**Summary of ionisation energy, electron affinity and energy above the bulk across sheets that contain tungsten**

I've put the ionisation energy, electron affinity and energy above the bulk of 6 sheets that contain tungsten into the table below. The figures come from optB88-vdW calculations run in CP2K.

| crystal | form | ionisation energy (eV) | electron affinity (eV) | energy above the bulk (J/m²) |
|---|---|---|---|---|
| WMoBr4O4 | 2 layers | 6.895 | 6.2 | 0.17 |
| WS2 | 3 layers | 5.417 | 4.2 | 0.46 |
| WMoSe4 | 2 layers | 5.304 | 4.0 | 0.42 |
| WSe2 | 3 layers | 5.121 | 3.9 | 0.41 |
| WTe2 | 3 layers | 4.713 | 3.8 | 0.40 |
| W2Se3S | 2 layers | 4.996 | 3.8 | 0.42 |

Of all the crystals here, WS2 has the highest energy above the bulk (0.46 J/m²) and WMoBr4O4 the lowest (0.17 J/m²). The electron affinity and the energy above the bulk seem to vary quite independently of each other in these crystals.